This entry collects the minimum direct gaps of 9 crystals of space group P3m1 that contain nitrogen. The values are results of HSE06+D3(BJ) calculations performed with VASP. The crystal structures had previously been relaxed with PBEsol, and these calculations were made on the relaxed structures. It should be understood that the mean atomic mass follows from the formula and is not a calculated result.

| crystal | minimum direct gap (eV) | mean atomic mass (u) |
|---|---|---|
| LuCuBrN | 3.4 | 83.1 |
| LuCuNCl | 3.8 | 72.0 |
| GaInN2 | 1.4 | 53.1 |
| AlIn2N3 | 1.4 | 49.8 |
| MgSnN2 | 0.7 | 42.8 |
| Al2Ga3InN6 | 2.0 | 38.5 |
| AlGa2N3 | 3.7 | 34.7 |
| MgSiN2 | 2.9 | 20.1 |
| AlB2N3 | 5.6 | 15.1 |

At the upper end of the range in minimum direct gap stands AlB2N3, with 5.6 eV. At the lower end stands MgSnN2, with 0.7 eV. No clear relation between the minimum direct gap and the mean atomic mass can be discerned in this table.